The table lists elastic constant C33 and volume per atom for 11 crystals of space group I4/mmm, calculated with PET-OMat-S in UPET.

| crystal | C33 (GPa) | volume per atom (Å³) |
|---|---|---|
| Zr3Hf2N5 | 501.3 | 11.94 |
| Zr2Ta3N5 | 438.5 | 11.34 |
| CoPtMo2 | 390.2 | 14.19 |
| LaC2 | 344.2 | 17.10 |
| ZrCo2Si2 | 297.0 | 13.56 |
| TiW2 | 281.6 | 16.15 |
| Pa | 241.1 | 24.73 |
| YAl8Ru4 | 234.4 | 15.98 |
| AlCo3Pb2 | 143.9 | 15.88 |
| SrVAs2 | 102.1 | 22.01 |
| K3Fe2Cl7 | 38.4 | 26.02 |

Of all entries, Zr3Hf2N5 has the highest elastic constant C33 (501.3 GPa) and K3Fe2Cl7 the lowest (38.4 GPa). Crystals with a higher elastic constant C33 mostly have a smaller volume per atom. LaC2 and AlCo3Pb2 break the pattern. The elastic constant C33 of LaC2 is higher (344.2 GPa against 143.9 GPa), but its volume per atom is larger (17.10 Å³ against 15.88 Å³). For the 3 crystals that contain zirconium, the mean elastic constant C33 comes to 412.3 GPa. The remaining crystals give 222.0 GPa.